Computed band gaps for a set of crystals that contain vanadium

We calculated the band gaps of 9 crystals that contain vanadium with HSEsol in VASP 6.6.1. The results are collected in the table below. The structures used here are not relaxed with the same method. They were relaxed earlier with PBE. Only the mean atomic mass does not come from the calculations. It is computed from the formula.

| crystal | structure | mean atomic mass (u) | band gap (eV) |
|---|---|---|---|
| Li3VO4 | Pmn2_1 | 17 | 5.558 |
| CaV2O6 | C2/m | 26 | 4.267 |
| TaNb2VO10 | P1 | 41 | 2.939 |
| TaVO5 | C2/m | 45 | 2.817 |
| TaVO5 | Pmm2 | 45 | 2.179 |
| VAlFe2 | Heusler | 47 | 1.163 |
| HfVO4 | P-4m2 | 49 | 1.102 |
| VWO4 | P2_1/c | 50 | 0.000 |
| VTlC2 | R3m | 70 | 0.683 |

- The largest band gap in the table belongs to Li3VO4 (5.558 eV), and the smallest to VWO4 (0.000 eV).
- As a rule of thumb for this table, the larger the band gap, the lower the mean atomic mass. Not every pair of crystals follows it.
- VTlC2 and VWO4 do not follow this tendency. VTlC2 has the larger band gap (0.683 eV against 0.000 eV), but its mean atomic mass is higher (70 u against 50 u).